# Calculated band gap and volume per atom of crystals of four elements

Each row gives band gap and volume per atom for one of 16 crystals of four elements. The values come from PBEsol+D3 calculations in GPAW.

| crystal | structure | band gap (eV) | volume per atom (Å³) |
|---|---|---|---|
| ZnAlAsSe | R3m | 1.4 | 22.06 |
| GaIn5Se5S | P3m1 | 0.3 | 26.61 |
| CaCdSn2O6 | R3 | 2.0 | 13.00 |
| Cs2CdPbBr6 | Fm-3m | 1.6 | 35.67 |
| CsKICl | P4/mmm | 3.9 | 44.45 |
| AlGaSbAs | R3m | 0.5 | 25.35 |
| Al2Ga2AsN3 | P3m1 | 0.0 | 13.20 |
| Li3Al2GaS6 | C2 | 1.6 | 17.72 |
| ZnIn4CdS8 | F-43m | 1.3 | 21.38 |
| BiAsTeSe2 | R3m | 0.3 | 25.64 |
| Ga4AsPN2 | I-42m | 0.0 | 16.07 |
| GaTlTeSe | R3m | 0.0 | 28.68 |
| AlB2SbP2 | P3m1 | 0.2 | 16.37 |
| CaSn2PbO6 | P4/mmm | 1.8 | 13.09 |
| InBiTeSe2 | R3m | 0.3 | 26.98 |
| GaAgSeS | I2_12_12_1 | 0.6 | 22.06 |

Of the crystals listed, 7 contain gallium. Their mean band gap is 0.4 eV, against 1.4 eV for the others. For these crystals, the band gap and the volume per atom appear unrelated.